Calculated values of distance to the site's neighbours and maximum gap near the Fermi level for 12 point defects in crystals that contain molybdenum are collected in the table. All calculations used PBEsol and were run in GPAW 26.7.0.

```
crystal    crystal structure                             defect  mean distance to neighbours (Å)  max. gap near the Fermi level (eV)
MoTe2                      –   W-doped, sheet, cell of 36 atoms                             2.71                                1.19
MoSeS                      –                      25% As, sheet                             2.58                                1.47
MoSe2                      –                      25% Nb, sheet                             2.56                                1.46
WMoTe2S2                   –                       25% V, sheet                             2.49                                0.86
WMoTeS3                    –                    16.7% Ta, sheet                             2.43                                1.54
MoTeS                      –                     14.3% P, sheet                             2.40                                0.74
Mo2TeSeS2                  –                    8.33% Fe, sheet                             2.37                                0.40
MoS2                       –  Fe-doped, sheet, cell of 36 atoms                             2.27                                0.68
MoO3                       –                     4.17% P, sheet                             2.22                                0.63
MoN2                P6_3/mmc         Ta-doped, cell of 24 atoms                             2.10                                0.84
MoF3                    R-3c         Mn-doped, cell of 32 atoms                             2.09                                1.16
W3MoO12                 P4mm                            8.33% N                             1.73                                0.28
```

Ordered by distance to the site's neighbours, the crystals fall roughly into the same order of maximum gap near the Fermi level. One departure from this trend concerns Mo2TeSeS2 with 8.33% Fe and Mn-doped MoF3. Although the distance to the site's neighbours of Mo2TeSeS2 with 8.33% Fe is larger (2.37 Å versus 2.09 Å), its maximum gap near the Fermi level is smaller (0.40 eV versus 1.16 eV). Another counterexample concerns W-doped MoTe2 and WMoTeS3 with 16.7% Ta. Although W-doped MoTe2 has the larger distance to the site's neighbours of the two (2.71 Å versus 2.43 Å), its maximum gap near the Fermi level is smaller (1.19 eV versus 1.54 eV). No crystal in the table exceeds WMoTeS3 with 16.7% Ta in maximum gap near the Fermi level, at 1.54 eV, and none falls below W3MoO12 with 8.33% N, at 0.28 eV.